For 9 crystals that contain molybdenum, we collect here the effective hole mass, formation energy and density as obtained from r2SCAN+D3(BJ) calculations carried out in VASP 6.6.1.

```
crystal	hole mass (mₑ)	formation energy (eV/atom)	density (g/cm³)
W2Mo2Te5S3 (Pm)	1.81	-0.4599	7.779
W3MoS12 (P4)	1.63	-0.4729	4.498
MoTeSe (C2/m)	1.18	-0.5156	7.240
Mo2TeSe3 (Imm2)	1.09	-0.6267	7.088
WMoSe4 (C2/m)	0.88	-0.6850	8.039
W3MoTeSe3S4 (Pm)	0.86	-0.7381	7.973
WMoSe3S (P2_1/m)	0.85	-0.7639	7.627
W2MoSe2S4 (Cm)	0.74	-0.8901	7.358
W2MoS6 (Cm)	0.78	-1.0067	6.758
```

A higher formation energy generally goes along with a larger effective hole mass in this set. Among the departures from this tendency is W2MoSe2S4. Its formation energy of -0.8901 eV/atom exceeds the -1.0067 eV/atom of W2MoS6, whereas its effective hole mass (0.74 mₑ) is smaller than the 0.78 mₑ found for W2MoS6. At one end of the range stands W2Mo2Te5S3, with a formation energy of -0.4599 eV/atom, and at the other W2MoS6, with -1.0067 eV/atom. The mean formation energy is -0.5851 eV/atom among the 4 crystals that contain tellurium and -0.7637 eV/atom among the remaining ones.